The band gap and mean nearest-neighbour distance given here for 14 films that contain antimony are results of PBEsol calculations carried out with Quantum ESPRESSO.

```
crystal,crystal structure,film,band gap (eV),mean nearest-neighbour distance (Å)
Na6BiSb(11-20),P-6m2,10.7 Å,0.29,3.0835
CdSb(010),Pbca,8.3 Å,0.57,2.7799
AlSb(110),zinc blende,17.5 Å,0.59,2.6557
GaSb(110),zinc blende,4.3 Å,0.91,2.6051
Mn2Sb(100),P4/nmm,7.7 Å,0.00,2.5994
In3SbP2(010),Imm2,6.4 Å,0.00,2.5843
In2SbP(11-20),R3m,4.4 Å,1.46,2.5680
CrPdSbAs(10-10),–,"7 Å, As at the surface",0.00,2.5593
Al3Sb2As(010),Imm2,12.7 Å,0.58,2.5287
CaZrNi2Sb2(11-20),R3m,4.3 Å,0.40,2.4818
CoNiSbAs(11-20),P3m1,5.6 Å,0.00,2.3381
Al2BSbAs2(010),–,"11 Å, Sb at the surface",0.00,2.2559
KSbO3(11-20),R-3,5.4 Å,2.52,2.0578
SbO2(001),C2/c,3.9 Å,0.00,1.9420
```

Sorting by the mean nearest-neighbour distance does not bring the band gap into any recognisable order.